The table below lists the volume per atom, density and formation energy of 14 crystals of space group P4mm that contain silver. I calculated all values with PBEsol in VASP.

| crystal | volume per atom (Å³) | density (g/cm³) | formation energy (eV/atom) |
|---|---|---|---|
| FeNiAgPb | 15.75 | 11.3 | 0.4329 |
| Mg2Ag2CS | 17.40 | 4.9 | 0.1330 |
| AlAg2Ru2As | 16.17 | 8.9 | 0.0320 |
| HfTiAg3 | 17.34 | 10.5 | -0.0559 |
| Mn6ZnAgCN | 11.05 | 7.9 | -0.0943 |
| Zn3Ag3Au2 | 15.68 | 12.1 | -0.1172 |
| Mg3Ag13 | 16.84 | 9.1 | -0.1340 |
| AlAg2Ir2As | 16.58 | 11.7 | -0.1644 |
| Al9AgIrRu | 14.86 | 6.0 | -0.2503 |
| Na2Ag2TeSe | 22.99 | 5.6 | -0.5499 |
| Li2Ag2TeSe | 19.66 | 6.1 | -0.5760 |
| NaLiAg2Se2 | 19.78 | 5.6 | -0.6012 |
| K2Ag2TeSe | 27.24 | 5.1 | -0.6112 |
| CsRbAgBiBr6 | 35.81 | 4.7 | -1.1824 |

In most cases, the crystal with the larger volume per atom has the lower density. Not every pair follows this. For HfTiAg3 the volume per atom is 17.34 Å³ and for Al9AgIrRu it is 14.86 Å³, so HfTiAg3 has the larger volume per atom, yet the density of HfTiAg3, 10.5 g/cm³, is higher than that of Al9AgIrRu, 6.0 g/cm³.

Although the atoms of HfTiAg3 take up more room, HfTiAg3 is the denser of the two. The reason is that its mean atomic mass, 109.99 u, is higher than that of Al9AgIrRu, 53.67 u. I find a steady rise in the volume per atom as one element is replaced by the next heavier one in its group: Li2Ag2TeSe 19.66 Å³, Na2Ag2TeSe 22.99 Å³, K2Ag2TeSe 27.24 Å³.